The table we put together listed the surface energy, band gap and electron affinity of 7 films that contain arsenic, all calculated with PBEsol in PySCF.

| crystal | crystal structure | film | surface energy (J/m²) | band gap (eV) | electron affinity (eV) |
|---|---|---|---|---|---|
| KSn2AsBr2(11-20) | P-6m2 | 6.3 Å | 0.34 | 0.191 | 4.149 |
| InAs(10-10) | wurtzite | 14.9 Å | 0.45 | 0.387 | 4.451 |
| CdAs(010) | Pbca | 11.7 Å | 0.53 | 0.431 | 4.077 |
| Al2InSbAs2(010) | Imm2 | 4.2 Å | 0.53 | 0.956 | 3.686 |
| Al5SbAs4(100) | I-4m2 | 4.1 Å | 0.62 | 1.318 | 3.650 |
| AlBAs2(11-20) | R3m | 3.7 Å | 0.54 | 1.450 | 3.919 |
| Al2InAs3(100) | I-4m2 | 4.1 Å | 0.59 | 1.562 | 3.832 |

As a tendency rather than a strict rule, the crystals with the higher surface energies also had the larger band gaps. Take Al5SbAs4(100) and AlBAs2(11-20). Al5SbAs4(100) had a higher surface energy (0.62 J/m² vs. 0.54 J/m²) but a smaller band gap (1.318 eV vs. 1.450 eV), which went against the trend. Looking down the surface energy column, Al5SbAs4(100) came out on top with 0.62 J/m², while KSn2AsBr2(11-20) was at the other end with 0.34 J/m².